A look at substitution energy, change in volume per atom and distance to the site's neighbours in tungsten-doped crystals that contain nitrogen

For 14 tungsten-doped crystals that contain nitrogen, we calculated the substitution energy, change in volume per atom and distance to the site's neighbours with PET-OMAD-S, using UPET, and gathered the results in the table.

| crystal | crystal structure | defect | substitution energy (eV) | change in volume (%) | mean distance to neighbours (Å) |
|---|---|---|---|---|---|
| ZrHfTiN3 | P3m1 | W-doped, cell of 24 atoms | 3.75 | −1.271 | 2.2066 |
| TiNbCN | P4/mmm | W-doped, cell of 32 atoms | 1.66 | −0.514 | 2.1538 |
| Ti2AlN | P6_3/mmc | W-doped, cell of 32 atoms | 1.94 | −0.346 | 2.1220 |
| HfTa2NbN4 | P-6m2 | W-doped, cell of 32 atoms | 3.23 | −0.816 | 2.1888 |
| NbMo3N4 | P-6m2 | W-doped, cell of 32 atoms | 1.39 | −0.293 | 2.1440 |
| TiMoN2 | P-6 | W-doped, cell of 36 atoms | 0.17 | 0.035 | 2.1018 |
| Nb8N5 | Cmmm | W-doped, cell of 26 atoms | 1.46 | −0.666 | 2.1259 |
| ZrHfCN | R3m | W-doped, cell of 28 atoms | 2.95 | −1.493 | 2.2665 |
| Zr2NbC2N | P-3m1 | W-doped, cell of 24 atoms | 1.33 | −0.779 | 2.2317 |
| Ti4CN | Cmmm | W-doped, cell of 24 atoms | 0.72 | −0.115 | 2.0867 |
| NbMoN2 | P-6m2 | W-doped, cell of 32 atoms | 1.77 | −0.342 | 2.1612 |
| Hf2CN | R-3m | W-doped, cell of 28 atoms | 2.97 | −1.167 | 2.2618 |
| TaNbCN | Pmm2 | W-doped, cell of 32 atoms | 0.64 | −0.522 | 2.1920 |
| TaNb2N3 | Amm2 | W-doped, cell of 30 atoms | 1.64 | −0.366 | 2.1786 |

- A larger change in volume per atom mostly comes with a lower substitution energy.
- Not every crystal fits. W-doped Ti2AlN has a change in volume per atom of −0.346 % and W-doped Zr2NbC2N one of −0.779 %, so the change in volume per atom of W-doped Ti2AlN is larger. Yet the substitution energy of W-doped Ti2AlN is higher: 1.94 eV against 1.33 eV.
- The comparison of W-doped NbMoN2 with W-doped TaNbCN also goes against the trend. The change in volume per atom of W-doped NbMoN2 is larger (−0.342 % versus −0.522 %), while its substitution energy (1.77 eV) is higher than that of W-doped TaNbCN (0.64 eV).
- W-doped ZrHfTiN3 has the highest substitution energy in the table, at 3.75 eV, and W-doped TiMoN2 the lowest, at 0.17 eV.

The defect energies are for neutral defects, with atoms exchanged with the pure elements.